## Calculated volume per atom, effective hole mass and effective electron mass for crystals that contain tin

I calculated the volume per atom, effective hole mass and effective electron mass of 8 crystals that contain tin with optB88-vdW, using CP2K 2026.2, and the table lists the results.

| crystal | volume per atom (Å³) | hole mass (mₑ) | electron mass (mₑ) |
|---|---|---|---|
| HfSnO4 (I4_1/a) | 11.575 | 2.26 | 0.40 |
| Si3Sn2C5 (P3m1) | 12.849 | 0.55 | 0.39 |
| SnO2 (I4_1/amd) | 14.408 | 4.68 | 0.18 |
| SnC (zinc blende) | 16.812 | 0.21 | 0.10 |
| CaSnO2 (P4mm) | 18.277 | 1.24 | 0.41 |
| HfSn2Se3S3 (Cm) | 25.370 | 0.63 | 0.75 |
| CsSnCl3 (cubic perovskite) | 35.160 | 0.11 | 0.20 |
| Na2SnPbI6 (P4/m) | 46.303 | 0.20 | 0.17 |

- The volume per atom ranges from 11.575 Å³ for HfSnO4 to 46.303 Å³ for Na2SnPbI6.
- Where one crystal has a larger volume per atom than another, its effective hole mass is usually smaller.
- CaSnO2 has a larger volume per atom than Si3Sn2C5 (18.277 Å³ against 12.849 Å³), yet its effective hole mass is larger: 1.24 mₑ against 0.55 mₑ.
- Taking only the 3 crystals that contain oxygen, I get a mean volume per atom of 14.753 Å³. For the rest the mean is 27.299 Å³.